# Table of formation energy, band gap and electronic permittivity for crystals that contain lead

We calculated the formation energy, band gap and electronic permittivity of 10 crystals that contain lead with r2SCAN in the unnamed code. The results are collected in the table below.

```
crystal,formation energy (eV/atom),band gap (eV),electronic relative permittivity
Li2PbF6 (P321),-2.60,4.138,2.36
Pb2SO5 (C2/m),-1.53,3.609,3.81
ThPbBr6 (P-31c),-1.76,3.612,3.95
Th2Pb2IBr11 (P1),-1.72,3.474,4.03
Pb4TeSO10 (Cm),-1.32,2.113,4.13
ThPbI2Br4 (Cc),-1.62,3.259,4.25
ThPbI5Br (Cc),-1.40,2.829,4.77
ThPbI6 (P-31c),-1.33,2.740,4.96
SiPbO3 (cubic perovskite),-1.96,2.189,5.44
Ti2SnPbO6 (I4mm),-2.51,1.406,5.95
```

The highest electronic permittivity in the table belongs to Ti2SnPbO6 (5.95), and the lowest to Li2PbF6 (2.36). In general, the band gap is smaller where the electronic permittivity is higher, although there are exceptions. ThPbI5Br and Pb4TeSO10 do not follow this tendency. ThPbI5Br has the higher electronic permittivity (4.77 against 4.13), but its band gap is larger (2.829 eV against 2.113 eV).